Values of minimum optical phonon frequency and lattice parameter c across crystals of the CdI2 type

We ran rev-vdW-DF2 calculations in VASP on 18 crystals of the CdI2 type and collected their minimum optical phonon frequency and lattice parameter c in the table below.

```
crystal  min. optical phonon at Γ (cm⁻¹)  c (Å)
PtSe2                             158.71  4.980
SnS2                              195.60  5.862
NiBr2                             104.50  6.028
CdI2                               55.91  6.846
NiI2                               74.75  6.502
HfS2                              148.87  5.827
ZrSe2                             104.69  6.140
HfO2                              285.59  4.614
VS2                               249.03  5.759
CoBr2                              95.20  6.063
Ta2C                              125.79  4.942
PtS2                              289.31  4.882
GeO2                              414.22  4.561
CoTe2                             109.90  5.505
FeBr2                              91.94  6.215
MnI2                               63.26  6.775
PtO2                              496.39  4.079
VSe2                              143.65  6.144
```

Of all the entries, CdI2 has the largest lattice parameter c, at 6.846 Å, and PtO2 has the smallest, at 4.079 Å. On the whole, the minimum optical phonon frequency goes down as the lattice parameter c goes up. Expect some exceptions. An exception to watch for is SnS2. Its lattice parameter c of 5.862 Å is above the 4.942 Å of Ta2C, and still its minimum optical phonon frequency (195.60 cm⁻¹) is higher than that of Ta2C (125.79 cm⁻¹).